**Computed heat capacity at 300 K, elastic constant C12 and longitudinal speed of sound for a set of crystals that contain zinc**

This section turns to 15 crystals that contain zinc, whose heat capacity at 300 K, elastic constant C12 and longitudinal speed of sound were computed with PBEsol as implemented in VASP and are listed in the table that follows. Calculations like these leave open whether all of the crystals can be produced, and a number of them have so far existed only on paper.

| crystal | structure | isobaric heat capacity at 300 K (J/(K·mol of atoms)) | C12 (GPa) | longitudinal speed of sound (km/s) |
|---|---|---|---|---|
| BaZn | CsCl type | 26 | 15 | 3.1 |
| K4ZnAs2 | R-3m | 25 | 10 | 3.3 |
| K4ZnP2 | R-3m | 25 | 11 | 3.9 |
| BaZnAsF | P4/nmm | 24 | 26 | 3.8 |
| Zn2TeSe | P-4m2 | 24 | 27 | 4.0 |
| NaZnP | P4/nmm | 24 | 19 | 4.9 |
| Zn2CdSe2S | I-4m2 | 24 | 34 | 4.3 |
| Zn2CdTeS2 | P3m1 | 23 | 43 | 4.3 |
| MgZnSe2 | P3m1 | 23 | 43 | 4.4 |
| LiZn | Fd-3m | 23 | 40 | 4.5 |
| Zn2BeSe3 | I-4m2 | 23 | 31 | 4.8 |
| Zn2CdO3 | I-4m2 | 21 | 81 | 5.3 |
| TiZnO3 | R-3 | 20 | 173 | 7.2 |
| MgZn2O3 | P3m1 | 20 | 109 | 6.4 |
| MgZnO2 | P-4m2 | 19 | 71 | 6.7 |

On the whole, crystals with a higher longitudinal speed of sound tend to have a lower heat capacity at 300 K, although the tendency is not without exceptions. The comparison between NaZnP and Zn2CdTeS2 does not fit this picture. The longitudinal speed of sound of NaZnP is 4.9 km/s, higher than the 4.3 km/s of Zn2CdTeS2, but the heat capacity at 300 K of NaZnP is higher, at 24 J/(K·mol of atoms) compared with 23 J/(K·mol of atoms).

Of all the crystals listed, TiZnO3 shows the highest longitudinal speed of sound (7.2 km/s), while the lowest longitudinal speed of sound belongs to BaZn (3.1 km/s). Averaging the longitudinal speed of sound separately gives 6.4 km/s for the 4 crystals that contain oxygen and 4.1 km/s for the rest of the table.